Below are 17 crystals of three elements with their Young's modulus, minimum optical phonon frequency and band gap, each calculated with PBEsol using Quantum ESPRESSO 7.5.

\begin{tabular}{lrrrr}
\hline
crystal & structure & Young's modulus (GPa) & min. optical phonon at Γ (cm⁻¹) & band gap (eV) \\
\hline
TiNiSi & half-Heusler & 252 & 304 & 0.78 \\
NbAlRu2 & Heusler & 324 & 202 & 0.00 \\
NbAlCu2 & Heusler & 117 & 146 & 0.00 \\
Al2TeC & P-4m2 & 108 & 141 & 0.00 \\
LaRh2Si2 & I4/mmm & 215 & 125 & 0.00 \\
SrFe2As2 & I4/mmm & 120 & 120 & 0.00 \\
TaNbC2 & P-6m2 & 333 & 120 & 0.00 \\
CaMgO4 & P2\_1/c & 113 & 100 & 3.46 \\
MgZn2P2 & P-3m1 & 109 & 97 & 0.46 \\
CaCd2P2 & P-3m1 & 95 & 76 & 0.85 \\
HfTiS4 & I-4 & 18 & 74 & 1.66 \\
Ga3P2N & P3m1 & 134 & 70 & 0.00 \\
Al4Sb3P & P-43m & 82 & 66 & 0.80 \\
Cd2GeO4 & I-42d & 48 & 58 & 1.05 \\
ZnCd2Te3 & I-4m2 & 44 & 34 & 0.74 \\
Na2MgF4 & I4/mmm & 80 & -51 & 5.81 \\
Ag2SiF6 & Fm-3m & 25 & -92 & 2.18 \\
\hline
\end{tabular}

The Young's modulus spans from 18 GPa for HfTiS4 to 333 GPa for TaNbC2. Crystals with a higher minimum optical phonon frequency mostly have a higher Young's modulus as well, though the trend is not strict. One exception is Al2TeC, with a minimum optical phonon frequency of 141 cm⁻¹ and a Young's modulus of 108 GPa, compared with Ga3P2N, with a minimum optical phonon frequency of 70 cm⁻¹ and a Young's modulus of 134 GPa. Its minimum optical phonon frequency is higher, but its Young's modulus is lower. HfTiS4 and Na2MgF4 also go against the tendency. The minimum optical phonon frequency of HfTiS4 is higher (74 cm⁻¹ against -51 cm⁻¹), but its Young's modulus (18 GPa) is lower than that of Na2MgF4 (80 GPa). If we split the table, the 3 crystals that contain niobium come to a mean Young's modulus of 258 GPa, compared with 103 GPa for the remaining ones.

If you see a negative phonon frequency in this table, read it as an imaginary frequency. It means the structure would not stay in this form.